## Crystals that contain zinc: formation energy and band gap

We calculated the formation energy and band gap of 10 crystals that contain zinc with r2SCAN, using VASP. The results are collected in the table. The mean atomic mass in the table was taken from the formula, not calculated.

```
crystal            formation energy (eV/atom)  band gap (eV)  mean atomic mass (u)
Mg3ZnSeS3 (Pm)                          -1.45            3.2                    39
ZnMoN2 (P-3m1)                          -0.13            0.0                    47
LiZnGa2 (P2/m)                          -0.13            0.0                    53
ZnCd2S3 (C2)                            -0.85            1.8                    64
ZnGeAs2 (R3m)                           -0.16            0.0                    72
SrZn2As2 (P-3m1)                        -0.82            0.7                    74
Zn3TlAs2P (P-6m2)                       -0.09            0.0                    83
ZnPbS2 (I4/mcm)                         -0.65            0.0                    84
ZnCd3Se4 (Amm2)                         -0.76            1.1                    90
ZnGaInTe4 (I-4)                         -0.48            1.4                   109
```

On the whole, the band gap tended to be smaller where the formation energy was higher. Comparing ZnGaInTe4 with SrZn2As2 gave an exception. ZnGaInTe4 had a higher formation energy, -0.48 eV/atom against -0.82 eV/atom, and still a band gap that was larger, 1.4 eV against 0.7 eV.